## Films with (11-20) faces that contain sulfur: band gap and mean nearest-neighbour distance

Calculated data: band gap and mean nearest-neighbour distance of 10 films with (11-20) faces that contain sulfur. Method: PBEsol. Program: GPAW 26.7.0.

| crystal | crystal structure | film | band gap (eV) | mean nearest-neighbour distance (Å) |
|---|---|---|---|---|
| S(11-20) | Pm-3m | 8.9 Å | 0.00 | 2.4097 |
| Sn2TeS(11-20) | R-3m | 6.4 Å | 0.00 | 2.8293 |
| ZnCuS2(11-20) | P3m1 | 7.3 Å | 0.00 | 2.2147 |
| MnZnS2(11-20) | P3m1 | 5.8 Å | 0.38 | 2.2889 |
| Hg2TeS(11-20) | P3m1 | 8.8 Å | 0.88 | 2.5693 |
| AlTlSeS(11-20) | R3m | 7.3 Å | 1.09 | 2.5189 |
| YNbSN2(11-20) | P-6m2 | 3.6 Å | 1.37 | 2.0860 |
| MgZnHgS3(11-20) | P3m1 | 7.9 Å | 1.86 | 2.3572 |
| Cd2SeS(11-20) | R3m | 4.2 Å | 1.98 | 2.4762 |
| LiAlS2(11-20) | P3m1 | 5.6 Å | 2.85 | 2.2738 |

The band gap does not follow the mean nearest-neighbour distance in any clear way in these data.